For 14 sheets that contain sulfur, the minimum direct gap and mean nearest-neighbour distance were computed at the rev-vdW-DF2 level with VASP 6.6.1. The table gives the results.

```
crystal	form	minimum direct gap (eV)	mean nearest-neighbour distance (Å)
Sb4Te2Se3S	2 layers	0.39	2.87
BiSb3Te3S3	single layer	0.99	2.84
Pb4SeS3	single layer	0.94	2.80
Ge2Sb2S5	parallel, S over Sb	0.55	2.69
GeSnSeS	3 layers	1.03	2.57
GeSn2Se3S3	single layer	0.51	2.56
GeSnSe3S	single layer	0.34	2.56
Ge5Sn3Se5S3	single layer	1.00	2.56
W4Se7S	2 layers	1.36	2.50
Mo4Te2SeS5	2 layers	0.74	2.47
GeS	4 layers	1.31	2.45
WS2	turned 180°, S over W	1.85	2.42
Cu2WS4	single layer	1.93	2.27
PdS2	2 layers	1.24	2.18
```

The table shows a tendency for the minimum direct gap to drop as the mean nearest-neighbour distance rises. BiSb3Te3S3 and GeSnSe3S go against this tendency. BiSb3Te3S3 has the larger mean nearest-neighbour distance (2.84 Å against 2.56 Å), yet its minimum direct gap, 0.99 eV, is larger than that of GeSnSe3S, 0.34 eV. A further exception is GeSnSeS: its mean nearest-neighbour distance of 2.57 Å is larger than the 2.47 Å of Mo4Te2SeS5, yet its minimum direct gap (1.03 eV) is larger than that of Mo4Te2SeS5 (0.74 eV). For GeSnSeS the mean nearest-neighbour distance is 2.57 Å and the minimum direct gap 1.03 eV. For GeSnSe3S the values are 2.56 Å and 0.34 eV, close in the first and clearly different in the second. Crystals that contain tungsten (3 in the table) reach a mean minimum direct gap of 1.71 eV, compared with 0.82 eV for the rest. Cu2WS4 reaches the largest minimum direct gap in the table (1.93 eV), while GeSnSe3S has the smallest (0.34 eV).